## Table of films with (110) faces with band gap and ionisation energy

Below are band gap and ionisation energy for 11 films with (110) faces. All numbers come from our own PBEsol calculations in GPAW. We take structures that were relaxed beforehand with r2SCAN, not with the method of these calculations.

```
crystal	crystal structure	film	band gap (eV)	ionisation energy (eV)
SrMgSe2(110)	P4/mmm	11.8 Å	1.1	4.604
GaAs(110)	zinc blende	14.3 Å	0.8	4.864
Li3ICl2(110)	I4/mmm	5.5 Å	5.4	6.609
BiAsSe(110)	Pnma	7.0 Å	0.4	4.513
TiRhAs(110)	half-Heusler	4.1 Å	0.3	4.260
CaC2(110)	I4/mmm	10.8 Å	1.4	4.988
ZnTe(110)	zinc blende	13.1 Å	1.6	5.187
InSb(110)	zinc blende	7.0 Å	0.3	4.544
SnSiO4(110)	C222_1	15.3 Å	2.6	8.132
MgPb2Te2Se(110)	I4mm	12.6 Å	0.5	4.548
MgTe(110)	rock salt	12.5 Å	0.5	4.871
```

The table shows the ionisation energy mostly following the band gap: larger band gap, higher ionisation energy. SrMgSe2(110) and MgTe(110) do not fit the tendency. With the larger band gap (1.1 eV against 0.5 eV), SrMgSe2(110) still has the lower ionisation energy (4.604 eV against 4.871 eV).